Using the unnamed code, the density of states near the Fermi level and change in volume per atom of 14 lead-doped crystals were calculated with r2SCAN+rVV10. The results are tabulated below.

```
crystal    crystal structure                                                               defect  DOS within 0.4 eV of the Fermi level (states/eV per atom)  change in volume (%)
VO2                 P4_2/mnm                                           Pb-doped, cell of 24 atoms                                                       0.35                   5.3
TiAl                  P4/mmm                                           Pb-doped, cell of 32 atoms                                                       0.77                   1.5
AlRu               CsCl type                                           Pb-doped, cell of 32 atoms                                                       0.58                   2.5
NaTiO2                   R3m                                           Pb-doped, cell of 28 atoms                                                       0.33                   8.4
MnAl12                  Im-3                                           Pb-doped, cell of 26 atoms                                                       0.29                   3.3
Al3In                   R-3m  Pb-doped, −1.5% biaxial strain in the (111) plane, cell of 36 atoms                                                       0.40                   0.5
Li5Al4                  C2/m                                           Pb-doped, cell of 72 atoms                                                       0.14                   0.9
Ta2Si                 I4/mcm                                           Pb-doped, cell of 24 atoms                                                       0.53                   1.6
MoP                  WC type                                           Pb-doped, cell of 36 atoms                                                       0.41                   3.4
Ag6Au7                  R-3m                                           Pb-doped, cell of 52 atoms                                                       0.26                   1.0
TiSe2              CdI2 type                                           Pb-doped, cell of 27 atoms                                                       0.30                   3.7
SnO                   P4/nmm                                           Pb-doped, cell of 32 atoms                                                       0.04                   1.2
Rh                       fcc                                           Pb-doped, cell of 27 atoms                                                       1.38                   2.2
Zr2NbMoN4               Pmm2                                           Pb-doped, cell of 32 atoms                                                       0.33                   2.8
```

The change in volume per atom and the density of states near the Fermi level do not appear to be related in any clear way here.